Films that contain aluminium: electron affinity, ionisation energy and band gap

In this section we compare 10 films that contain aluminium. With rev-vdW-DF2 in CP2K, we calculate their electron affinity, ionisation energy and band gap, which the table lists. The calculations use crystal structures that we relax beforehand with PBEsol.

| crystal | crystal structure | film | electron affinity (eV) | ionisation energy (eV) | band gap (eV) |
|---|---|---|---|---|---|
| AlGaIn3P5(010) | Imm2 | 6.0 Å | 5.10 | 5.40 | 0.306 |
| Al2GaAs2P(11-20) | P3m1 | 5.9 Å | 5.17 | 5.51 | 0.348 |
| Al3InSb3As(11-20) | R3m | 13.0 Å | 4.43 | 4.80 | 0.370 |
| Al2AsP(11-20) | R3m | 9.9 Å | 4.80 | 5.69 | 0.893 |
| InAlN2(110) | I-42d | 10.0 Å | 4.49 | 5.50 | 1.012 |
| Al2Ga3Sb4As(010) | Cm | 4.3 Å | 3.77 | 4.98 | 1.211 |
| Al2SbAs(11-20) | P3m1 | 8.4 Å | 3.83 | 5.15 | 1.325 |
| ScAlN2(001) | I4_1/amd | 8.4 Å | 2.67 | 4.02 | 1.350 |
| Ga3AlN4(11-20) | P3m1 | 4.7 Å | 4.36 | 5.74 | 1.385 |
| BaAl2Te4(100) | I422 | 16.9 Å | 3.79 | 5.44 | 1.656 |

- At 1.656 eV, the band gap of BaAl2Te4(100) is the largest band gap in the table. The smallest band gap belongs to AlGaIn3P5(010), with 0.306 eV.
- Crystals with a larger electron affinity tend to have a smaller band gap.
- The trend breaks for Ga3AlN4(11-20) and Al2Ga3Sb4As(010). Although the electron affinity of Ga3AlN4(11-20) is larger (4.36 eV, compared with 3.77 eV for Al2Ga3Sb4As(010)), the band gap of Ga3AlN4(11-20) is larger (1.385 eV, compared with 1.211 eV).
- We find a further exception in BaAl2Te4(100) and ScAlN2(001). Although BaAl2Te4(100) has the larger electron affinity (3.79 eV for BaAl2Te4(100), 2.67 eV for ScAlN2(001)), its band gap of 1.656 eV is larger than the 1.350 eV of ScAlN2(001).